The minimum direct gaps of crystals that contain germanium

For this report I calculated the minimum direct gaps of 7 crystals that contain germanium, using r2SCAN in GPAW, and the results are gathered in the table below. It should be said that the mean atomic mass is taken from the formula and is not an output of the calculations.

```
crystal,structure,mean atomic mass (u),minimum direct gap (eV)
Si2Ge,C2/m,42.9,0.740
K2GeBr6,P4/mnc,70.0,1.275
WSiGeO6,P2,42.3,1.486
TiSiGe2O8,Cmmm,29.1,2.271
Hf2GeO6,P-3m1,58.4,2.765
Si5GeN8,I-4,23.2,4.494
GeTe2O6,P2_1/c,47.1,4.543
```

For these crystals, the mean atomic mass and the minimum direct gap seem to vary independently of each other. Looking at the minimum direct gap, the two ends of the range are GeTe2O6 at 4.543 eV and Si2Ge at 0.740 eV.